Below are the formation energy, volume per atom and density of 10 crystals that contain ruthenium. None of these numbers are measured. They come from PBE calculations done in the unnamed plane-wave code. The average atomic mass is just a consequence of the composition, so it is not an output of the calculations.

| crystal | formation energy (eV/atom) | mean atomic mass (u) | volume per atom (Å³) | density (g/cm³) |
|---|---|---|---|---|
| Hf3RuN2 (Cc) | -0.8875 | 111 | 14.26 | 12.902 |
| RuWN (I-4m2) | 0.1556 | 100 | 11.97 | 13.821 |
| Ru2SiGe (P2_1) | -0.4339 | 76 | 13.96 | 9.005 |
| Cu5Ru2 (R-3m) | 0.1756 | 74 | 12.68 | 9.723 |
| Ti4Pt3RuSi8 (Pm) | -0.4929 | 69 | 15.67 | 7.303 |
| Ba3TaRu2O9 (P4/mmm) | -2.1986 | 63 | 13.55 | 7.670 |
| Sc2Cu3Ru3C2 (P-4m2) | -0.0862 | 61 | 13.14 | 7.681 |
| Ni3RuSi4 (Pm) | -0.5415 | 49 | 12.61 | 6.413 |
| Co2PdRuSi8 (Pmm2) | -0.3609 | 46 | 14.21 | 5.356 |
| CoNiRu2Si8 (R3m) | -0.3543 | 45 | 14.09 | 5.347 |

On the whole, the mean atomic mass rises along with the density: where the density is higher, the mean atomic mass is usually higher too. An example that does not fit is Sc2Cu3Ru3C2 against Ti4Pt3RuSi8: 7.681 g/cm³ against 7.303 g/cm³ in density, but 61 u against 69 u in mean atomic mass, so the mean atomic mass of Sc2Cu3Ru3C2 is lower. The volume per atom explains why Ti4Pt3RuSi8 is less dense than Sc2Cu3Ru3C2 despite its heavier atoms. In Ti4Pt3RuSi8 it is 15.67 Å³, in Sc2Cu3Ru3C2 it is 13.14 Å³, and density is mean atomic mass divided by that volume. If you take only the 5 crystals that contain silicon, their mean density is 6.685 g/cm³. For the others it is 10.359 g/cm³. Of all the entries, RuWN comes out with the highest density (13.821 g/cm³) and CoNiRu2Si8 with the lowest (5.347 g/cm³).

As is usual for PBE, the volumes here are probably slightly too large and the densities slightly too low.